## Bulk moduli in crystals of space group Fm-3m

Listed here are 14 crystals of space group Fm-3m with their bulk moduli, as calculated with r2SCAN in the unnamed plane-wave code. The column of mean atomic mass needs no calculation, since the formula fixes it.

| crystal | mean atomic mass (u) | bulk modulus (GPa) |
|---|---|---|
| WC | 97.93 | 383 |
| Ru | 101.07 | 333 |
| Ni3Al | 50.77 | 201 |
| Mn3Si | 48.22 | 196 |
| Fe3Ge | 60.04 | 155 |
| Cu3Sn | 77.34 | 126 |
| Ti | 47.87 | 112 |
| PtSn2 | 144.17 | 106 |
| Hf | 178.49 | 103 |
| CdSe | 95.69 | 70 |
| Cd | 112.41 | 53 |
| Mg | 24.30 | 39 |
| Y | 88.91 | 37 |
| Rb2TiCl6 | 47.94 | 15 |

In this table the bulk modulus and the mean atomic mass show no clear relation. The highest bulk modulus in the table belongs to WC (383 GPa), the lowest to Rb2TiCl6 (15 GPa).